## Calculated minimum direct gaps for crystals of space group P-3m1

This page collects calculated minimum direct gaps for 7 crystals of space group P-3m1. The calculations used PBE in SIESTA. Structure relaxation was done separately, with LDA. The mean atomic mass follows directly from each formula.

```json
[
  {"crystal": "LaYSc2O6", "mean atomic mass (u)": 41.4, "minimum direct gap (eV)": 3.33},
  {"crystal": "LaLuSc2O6", "mean atomic mass (u)": 50.0, "minimum direct gap (eV)": 3.13},
  {"crystal": "LaSc2BiO6", "mean atomic mass (u)": 53.4, "minimum direct gap (eV)": 2.24},
  {"crystal": "LaYO3", "mean atomic mass (u)": 55.2, "minimum direct gap (eV)": 3.93},
  {"crystal": "TiTl4SnF12", "mean atomic mass (u)": 67.3, "minimum direct gap (eV)": 3.71},
  {"crystal": "Tl4GeSnF12", "mean atomic mass (u)": 68.7, "minimum direct gap (eV)": 4.12},
  {"crystal": "HfTl4SnF12", "mean atomic mass (u)": 74.6, "minimum direct gap (eV)": 4.21}
]
```

The largest minimum direct gap in the table belongs to HfTl4SnF12, at 4.21 eV. The smallest belongs to LaSc2BiO6, at 2.24 eV. In this table, mean atomic mass and minimum direct gap tend to rise together. LaSc2BiO6 breaks the pattern when set beside LaYSc2O6. Its mean atomic mass is higher (53.4 u against 41.4 u). Its minimum direct gap, however, is smaller (2.24 eV against 3.33 eV). The 3 crystals that contain scandium have a mean minimum direct gap of 2.90 eV. The others average 3.99 eV.